Calculated ionisation energy and electron affinity of films with (010) faces

We computed the ionisation energy and electron affinity of 13 films with (010) faces with PBE in VASP. The values are listed below.

\begin{tabular}{lrrrr}
\hline
crystal & crystal structure & film & ionisation energy (eV) & electron affinity (eV) \\
\hline
SiGeO4(010) & Cmmm & 6.2 Å & 8.0 & 5.589 \\
Ga2SiGeO7(010) & Cm & 8.1 Å & 7.4 & 5.497 \\
Cd4SeS3(010) & Cm & 6.4 Å & 6.0 & 4.078 \\
Ga2InN3(010) & Imm2 & 10.0 Å & 5.8 & 4.964 \\
ZnBe3TeSe2S(010) & Cm & 3.8 Å & 5.5 & 3.755 \\
GaInN2(010) & Cm & 6.8 Å & 5.5 & 4.649 \\
Mg4CdO5(010) & Immm & 6.6 Å & 5.0 & 2.881 \\
GaAlSb2(010) & Pmc2\_1 & 7.6 Å & 4.7 & 4.003 \\
Ga3SbP2(010) & Imm2 & 18.2 Å & 4.5 & 4.037 \\
GeSnN2(010) & Ima2 & 11.7 Å & 4.4 & 3.786 \\
YScAlInN4(010) & Cm & 8.8 Å & 4.1 & 2.840 \\
Sc3AlN4(010) & C2/m & 7.8 Å & 3.5 & 2.833 \\
Li2CrO3(010) & Cc & 4.2 Å & 3.2 & 3.114 \\
\hline
\end{tabular}

Looking down the table, one sees that the electron affinity mostly follows the ionisation energy: crystals with a higher ionisation energy usually have a larger electron affinity. ZnBe3TeSe2S(010) is an exception to this trend: its ionisation energy is higher than that of Ga3SbP2(010) (5.5 eV against 4.5 eV), yet its electron affinity is smaller (3.755 eV against 4.037 eV). The highest ionisation energy in the table belongs to SiGeO4(010), with 8.0 eV, and the lowest ionisation energy to Li2CrO3(010), with 3.2 eV.